The table brings together 12 crystals that contain strontium and their formation energy, minimum optical phonon frequency, maximum zone-centre phonon frequency without LO shift and density of states near the Fermi level, every figure the result of a calculation with PBE, run in GPAW 26.7.0.

| crystal | formation energy (eV/atom) | min. optical phonon at Γ (cm⁻¹) | max. phonon at Γ, no LO shift (cm⁻¹) | DOS within 0.2 eV of the Fermi level (states/eV per atom) |
|---|---|---|---|---|
| SrSi2 (R-3m) | −0.32 | 123.0 | 392.11 | 0.2 |
| SrAlCdSi2 (P3m1) | −0.14 | 73.6 | 310.99 | 0.4 |
| SrSi2 (CdI2 type) | −0.36 | 145.8 | 401.80 | 0.2 |
| BaSrGa4 (Pmmm) | −0.48 | 65.1 | 208.68 | 0.5 |
| BaSrSi4 (P-3m1) | −0.35 | 80.5 | 397.61 | 0.3 |
| SrAl4 (I4/mmm) | −0.23 | 62.0 | 362.88 | 0.2 |
| SrSi (Cmcm) | −0.47 | 107.2 | 334.17 | 0.4 |
| SrSi2 (I4/mmm) | 0.10 | 154.3 | 476.92 | 0.4 |
| Sr3Cd (Fm-3m) | −0.02 | 28.9 | 110.96 | 1.0 |
| SrSi2 (P6/mmm) | −0.31 | 30.6 | 387.80 | 0.6 |
| Sr3In (Fm-3m) | −0.14 | 52.5 | 112.59 | 0.8 |
| Ba3SrBi2 (Immm) | −0.80 | 36.6 | 110.43 | 0.5 |

SrSi2 (I4/mmm) has the highest minimum optical phonon frequency in the table, 154.3 cm⁻¹, and Sr3Cd the lowest minimum optical phonon frequency, 28.9 cm⁻¹. As a loose trend, the minimum optical phonon frequency is higher in those crystals whose maximum zone-centre phonon frequency without LO shift is higher.

One pair that breaks the pattern is SrSi2 (P6/mmm) and BaSrGa4. Although SrSi2 (P6/mmm) has a higher maximum zone-centre phonon frequency without LO shift (387.80 cm⁻¹, compared with 208.68 cm⁻¹ for BaSrGa4), its minimum optical phonon frequency is lower (30.6 cm⁻¹, compared with 65.1 cm⁻¹). SrSi2 (R-3m) (392.11 cm⁻¹) and SrSi2 (P6/mmm) (387.80 cm⁻¹) are a near match in maximum zone-centre phonon frequency without LO shift. In minimum optical phonon frequency, however, they stand well apart, at 123.0 cm⁻¹ and 30.6 cm⁻¹. If the table is split in two, the 7 crystals that contain silicon average 102.1 cm⁻¹ in minimum optical phonon frequency, while the remaining ones average 49.0 cm⁻¹.